My calculations with PET-OMat-S in UPET gave the maximum zone-centre phonon frequency without LO shift and Young's modulus of the 15 crystals of space group C2/m shown in the table.

| crystal | max. phonon at Γ, no LO shift (cm⁻¹) | Young's modulus (GPa) |
|---|---|---|
| Y6ScInN8 | 557.2 | 259.01 |
| CoCu2 | 272.8 | 164.51 |
| Al7Co | 400.9 | 86.39 |
| Al8Ge3C3 | 714.7 | 83.78 |
| V2Co3Cu3 | 278.5 | 204.93 |
| YS2 | 487.4 | 75.91 |
| Ta5VC6 | 695.5 | 430.52 |
| Co5Si3Ge2 | 353.0 | 69.55 |
| Ga2Pt3Sb2 | 192.9 | 77.81 |
| NaLiS2 | 461.6 | 40.50 |
| Y6ScGaN8 | 569.4 | 233.58 |
| Ru3OsAs8 | 300.3 | 249.84 |
| Y6ScAlN8 | 589.4 | 257.04 |
| Co2AuBiO4 | 585.5 | 155.93 |
| FeCo2Pt | 263.7 | 269.26 |

The Young's modulus ranges from 40.50 GPa for NaLiS2 to 430.52 GPa for Ta5VC6. I also checked whether the Young's modulus depends on the maximum zone-centre phonon frequency without LO shift, but the values in the table show no clear link.